Data brief: bulk modulus, longitudinal speed of sound, mean nearest-neighbour distance and shear modulus of crystals of space group Pm that contain lead

Below are 16 crystals of space group Pm that contain lead with their bulk modulus, longitudinal speed of sound, mean nearest-neighbour distance and shear modulus. All values were calculated with PET-MAD-S 1.6 using UPET.

| crystal | bulk modulus (GPa) | longitudinal speed of sound (km/s) | mean nearest-neighbour distance (Å) | shear modulus (GPa) |
|---|---|---|---|---|
| BaCa7Pb16 | 34.1 | 2.4 | 3.2546 | 8.97 |
| In3Ag3PbSb | 54.8 | 2.9 | 2.8302 | 12.73 |
| Si8Ge6Sn3Pb3 | 58.9 | 4.4 | 2.5009 | 31.34 |
| SiGe18Pb | 58.6 | 4.4 | 2.4617 | 34.05 |
| Si8Ge6SnPb5 | 57.1 | 4.1 | 2.5120 | 29.28 |
| Si4GePb2C5 | 134.8 | 6.2 | 1.9720 | 83.27 |
| Si5PbN8 | 170.3 | 7.7 | 1.7587 | 86.82 |
| Si4GeSnPbC5 | 144.0 | 6.9 | 1.9652 | 94.14 |
| CdSn2Pb3S6 | 42.6 | 3.3 | 2.8204 | 20.58 |
| Si6Ge4SnPbC4 | 101.7 | 5.8 | 2.0713 | 55.26 |
| Ba7CaPb16 | 22.4 | 2.2 | 3.2643 | 11.89 |
| SiGe4Sn2Pb | 53.1 | 4.0 | 2.5615 | 28.96 |
| Si2Ge4SnPb | 57.5 | 4.2 | 2.4770 | 30.44 |
| Cs4Pb4I9Br3 | 13.4 | 2.1 | 3.2912 | 6.15 |
| Si4Ge3Sn2Pb | 59.6 | 4.5 | 2.4966 | 31.87 |
| Ge2SnPb | 46.8 | 3.4 | 2.6226 | 21.97 |

Values of mean nearest-neighbour distance range from 1.7587 Å for Si5PbN8 to 3.2912 Å for Cs4Pb4I9Br3. As a tendency, a higher shear modulus goes with a smaller mean nearest-neighbour distance. Si8Ge6Sn3Pb3 and Si2Ge4SnPb run against this: Si8Ge6Sn3Pb3 has the higher shear modulus (31.34 GPa against 30.44 GPa), yet its mean nearest-neighbour distance is larger, 2.5009 Å against 2.4770 Å.